Calculated effective hole mass and effective electron mass of crystals of three elements

Using SIESTA at the LDA level, we have calculated the effective hole mass and effective electron mass of 11 crystals of three elements. The results are collected in the table below. The calculations employ structures relaxed in advance with r2SCAN+D3(BJ). The column for mean atomic mass is taken from the formula and is not a result of the calculations.

| crystal | structure | hole mass (mₑ) | mean atomic mass (u) | electron mass (mₑ) |
|---|---|---|---|---|
| HgPbTe2 | R3m | 0.4 | 165.75 | 0.259 |
| Mo2TeSe3 | Imm2 | 1.1 | 92.74 | 0.726 |
| W4Se7S | R3m | 0.8 | 110.02 | 0.543 |
| GaTeCl | Pnnm | 0.4 | 77.59 | 0.257 |
| ZnSn3O4 | I4mm | 1.0 | 60.69 | 0.341 |
| Ga3InSe4 | Cm | 0.2 | 79.98 | 0.090 |
| BiSbSe3 | C2/m | 0.5 | 113.53 | 0.135 |
| GaInSe2 | P3m1 | 0.1 | 85.62 | 0.070 |
| MgSn5O6 | Cm | 0.8 | 59.49 | 0.333 |
| W2Se3S | Cm | 0.8 | 106.11 | 0.556 |
| GaB7N8 | Imm2 | 0.8 | 16.09 | 0.571 |

A larger effective electron mass is, for the most part, accompanied by a larger effective hole mass. GaB7N8 and ZnSn3O4 run counter to this tendency. The effective electron mass of GaB7N8 (0.571 mₑ) exceeds that of ZnSn3O4 (0.341 mₑ), whereas the effective hole mass of GaB7N8 (0.8 mₑ) is smaller than that of ZnSn3O4 (1.0 mₑ).